**Crystals of 5 elements: effective hole mass and volume per atom**

We calculated the effective hole mass and volume per atom of 8 crystals of 5 elements with r2SCAN+SOC, using the unnamed plane-wave code, and collect the values below.

| crystal | structure | hole mass (mₑ) | volume per atom (Å³) |
|---|---|---|---|
| Zn3In3As2PTe3 | Cm | 0.162 | 28.08 |
| MgZnSi2Sb2As2 | C2 | 0.162 | 25.50 |
| MgCuAgSiSe4 | I-4 | 0.401 | 23.46 |
| Cd2SiGeAs2P2 | C2 | 0.189 | 23.16 |
| CaCu2SiSeS3 | Cm | 0.734 | 20.36 |
| WPb3BrClO5 | Cmcm | 0.784 | 19.09 |
| ZnCu2SiSeS3 | Cm | 0.587 | 18.64 |
| BeCu2SiSeS3 | Cm | 0.595 | 17.31 |

- No crystal in the table exceeds the volume per atom of Zn3In3As2PTe3, and none falls below that of BeCu2SiSeS3.
- Crystals with a larger effective hole mass mostly have a smaller volume per atom.
- CaCu2SiSeS3 and ZnCu2SiSeS3 go against this tendency. CaCu2SiSeS3 has the larger effective hole mass (0.734 mₑ against 0.587 mₑ), yet its volume per atom, 20.36 Å³, is larger than that of ZnCu2SiSeS3, 18.64 Å³.
- Among the 3 crystals that contain arsenic, the volume per atom averages 25.58 Å³. Outside this group the average is 19.77 Å³.